**Crystals that contain tin compared by Debye temperature, Poisson's ratio, maximum zone-centre phonon frequency without LO shift and bulk modulus**

Below are 12 crystals that contain tin with their Debye temperature, Poisson's ratio, maximum zone-centre phonon frequency without LO shift and bulk modulus, all computed with SevenNet-l3i5 using SevenNet.

```
crystal     structure  elastic Debye temperature (K)  Poisson's ratio  max. phonon at Γ, no LO shift (cm⁻¹)  bulk modulus (GPa)
TiSnC2           R-3m                            620            0.271                                 646.0              225.75
Ca2SnTeO6        C2/m                            454            0.321                                 620.0              133.93
MgSnN2           P3m1                            443            0.290                                 599.4              105.88
Nb3SnPb2O9     P4/mmm                            377            0.351                                 538.3              168.97
Sn3N4          P6_3/m                            327            0.346                                 708.9              105.00
V6InSn           Pm-3                            288            0.402                                 230.7              156.08
FeCoSn2          P2_1                            261            0.388                                 227.0              144.41
Ge2SnO6            C2                            261            0.266                                 838.8               29.72
Ni3AuSn2       P6/mmm                            251            0.361                                 246.5              119.72
VSn3Se2S6          C2                            225            0.286                                 289.2               33.48
SrCaSn2Se6      Fm-3m                            197            0.346                                 222.6               45.61
NiPdSn8          C222                            129            0.417                                 128.7               53.15
```

Of all entries, NiPdSn8 reaches the highest Poisson's ratio, 0.417, while Ge2SnO6 has the lowest Poisson's ratio, 0.266. Crystals with a higher Poisson's ratio tend to have a lower maximum zone-centre phonon frequency without LO shift. Not every pair fits. Although the Poisson's ratio of Sn3N4 is higher than that of VSn3Se2S6 (0.346, 0.286), its maximum zone-centre phonon frequency without LO shift, 708.9 cm⁻¹, is higher than the 289.2 cm⁻¹ of VSn3Se2S6.